Band gaps for a set of crystals of three elements

For 16 crystals of three elements, band gaps were computed at the LDA level using Quantum ESPRESSO 7.5 and are summarized in the table. All structures had been relaxed with r2SCAN+rVV10 prior to these calculations. The mean atomic mass is not a calculated quantity. It follows directly from the chemical formula.

| crystal | mean atomic mass (u) | band gap (eV) |
|---|---|---|
| Pb2OF2 (C2/m) | 93.68 | 2.7 |
| GaBN2 (Aem2) | 27.14 | 2.6 |
| GaBN2 (P-62m) | 27.14 | 2.2 |
| AlBN2 (P3m1) | 16.45 | 2.0 |
| PbIF (P4/nmm) | 117.70 | 1.6 |
| CdPbO2 (P4/nmm) | 87.90 | 1.2 |
| WSeS (Pm) | 98.29 | 0.9 |
| HgPbSe2 (Cm) | 141.43 | 0.6 |
| GeBi2Te4 (R-3m) | 143.00 | 0.6 |
| B6P5N (P-62m) | 19.48 | 0.3 |
| GeSb2Se4 (R3m) | 90.29 | 0.2 |
| TiPbC2 (P3m1) | 69.77 | 0.0 |
| PtTeO (P3m1) | 112.89 | 0.0 |
| HfTeO (P3m1) | 107.36 | 0.0 |
| InBN2 (P3m1) | 38.41 | 0.0 |
| MgCdO2 (P4/nmm) | 42.18 | 0.0 |

Within this table, band gap does not follow mean atomic mass in any evident way. Averaged over the 3 crystals that contain tellurium, the band gap is 0.2 eV. The other crystals average 1.1 eV.